Data on crystals that contain aluminium: band gaps

The following data cover 10 crystals that contain aluminium. Their band gaps were calculated with PBE+D3(BJ), using VASP. The geometries were taken from an earlier relaxation with PBEsol. The mean atomic mass is not a calculated result but follows from the formula.

```
crystal      structure  mean atomic mass (u)  band gap (eV)
Al2GaInN4           Pm                    37           1.58
AlGaO3          Pmn2_1                    29           2.57
Ba3Al2Si2         Immm                    75           0.00
Al2GaSb2As        Imm2                    74           0.57
AlBSbAs             Cm                    59           0.00
Al2GaP3           Imm2                    36           1.60
Al2GaIn3Sb6       P3m1                   100           0.00
Al3InHg2Te8         C2                   116           0.91
Al2BP3            C222                    26           1.02
AlIn3N4             Cm                    53           0.42
```

Where the mean atomic mass is higher, the band gap is generally smaller. Compare Al3InHg2Te8 with AlBSbAs: the mean atomic mass is 116 u for Al3InHg2Te8 and 59 u for AlBSbAs, so higher for Al3InHg2Te8, whereas the band gap of Al3InHg2Te8, 0.91 eV, is larger than that of AlBSbAs, 0.00 eV. Al2GaP3 and Al2BP3 likewise break the trend. The mean atomic mass of Al2GaP3 is higher, at 36 u compared with 26 u, whereas its band gap is larger: 1.60 eV against 1.02 eV for Al2BP3. For the 3 crystals that contain antimony, the band gap averages 0.19 eV. The remaining entries average 1.16 eV.